Results for films with (11-20) faces that contain silicon: surface energy and work function

Below are surface energy and work function for 9 films with (11-20) faces that contain silicon. All numbers come from our own PBEsol calculations in VASP 6.6.1.

| crystal | crystal structure | film | surface energy (J/m²) | work function (eV) |
|---|---|---|---|---|
| BaSi2(11-20) | P6/mmm | 8.2 Å | 0.501 | 3.22 |
| YSi2(11-20) | P6/mmm | 8.1 Å | 0.768 | 3.98 |
| SrSi2(11-20) | CdI2 type | 4.0 Å | 0.837 | 3.85 |
| ScHfSi(11-20) | P6_3/mmc | 4.7 Å | 1.394 | 3.29 |
| Ti2SiGe(11-20) | P-6m2 | 3.5 Å | 1.605 | 4.48 |
| AlCo2Si2(11-20) | P-3m1 | 5.8 Å | 1.887 | 4.95 |
| SiC7(11-20) | P3m1 | 6.6 Å | 2.177 | 5.12 |
| SiC3(11-20) | R3m | 8.5 Å | 2.178 | 4.97 |
| VCoNiSi3(11-20) | R3m | 5.7 Å | 2.272 | 4.64 |

- The surface energy spans from 0.501 J/m² for BaSi2(11-20) to 2.272 J/m² for VCoNiSi3(11-20).
- The surface energy and the work function tend to rise together here: a higher surface energy usually comes with a larger work function.
- ScHfSi(11-20) and YSi2(11-20) do not fit the tendency. With the higher surface energy (1.394 J/m² against 0.768 J/m²), ScHfSi(11-20) still has the smaller work function (3.29 eV against 3.98 eV).